### Change in volume per atom and density of states near the Fermi level across point defects in crystals that contain carbon

The table covers 11 point defects in crystals that contain carbon. Each row gives the change in volume per atom and density of states near the Fermi level as calculated with HSE06 in the unnamed code.

| crystal | crystal structure | defect | change in volume (%) | DOS within 0.4 eV of the Fermi level (states/eV per atom) |
|---|---|---|---|---|
| Zr5C3N2 | R-3m | Nb-doped, cell of 30 atoms | −1.0 | 0.207 |
| YC2 | I4/mmm | Lu-doped, cell of 24 atoms | −0.9 | 0.216 |
| Zr5Ga2C3 | R-3m | Hf-doped, cell of 30 atoms | −0.2 | 0.243 |
| NbC | rock salt | W-doped, cell of 32 atoms | −0.6 | 0.287 |
| Ta2GaC | P6_3/mmc | In-doped, cell of 32 atoms | 1.2 | 0.291 |
| Ti2AlC | P6_3/mmc | O-doped, cell of 32 atoms | −1.0 | 0.292 |
| Ti7TaC4 | R3m | Zr-doped, cell of 48 atoms | 0.8 | 0.307 |
| Nb2GaC | P6_3/mmc | Si-doped, cell of 32 atoms | −0.6 | 0.316 |
| Ti8C5 | R-3m | 3.12% Zr | 1.1 | 0.333 |
| ZrHf2C2 | R-3m | B-doped, cell of 35 atoms | 0.8 | 0.380 |
| Sc2C | CdI2 type | 11.1% Ge | 4.6 | 0.581 |

There is a tendency for the density of states near the Fermi level to be higher where the change in volume per atom is larger. Compare Hf-doped Zr5Ga2C3 with O-doped Ti2AlC: at −0.2 % against −1.0 %, the change in volume per atom of Hf-doped Zr5Ga2C3 is larger, while its density of states near the Fermi level of 0.243 states/eV per atom is lower than the 0.292 states/eV per atom of O-doped Ti2AlC. In-doped Ta2GaC and Si-doped Nb2GaC are another exception: In-doped Ta2GaC has the larger change in volume per atom (1.2 % against −0.6 %), yet its density of states near the Fermi level is lower, at 0.291 states/eV per atom compared with 0.316 states/eV per atom for Si-doped Nb2GaC.